Calculated density of states near the Fermi level and maximum atomic spin moment for crystals that contain vanadium

Density of states near the Fermi level and maximum atomic spin moment of 6 crystals that contain vanadium, from TPSS calculations in VASP. Before these calculations, all structures were relaxed with PBE+D3(BJ).

```
crystal           DOS within 0.2 eV of the Fermi level (states/eV per atom)  max. spin moment of an atom (μB)
VSe2 (P6_3/mmc)                                                         0.3                             0.873
NbVSe4 (P-6m2)                                                          0.6                             0.950
VWSeS3 (P3m1)                                                           0.2                             0.770
NbVO4 (P-6m2)                                                           0.5                             0.646
VSe2 (CdI2 type)                                                        0.5                             0.688
VWSe2S2 (P-6m2)                                                         0.2                             0.825
```

In this table, density of states near the Fermi level does not follow maximum atomic spin moment in any clear way.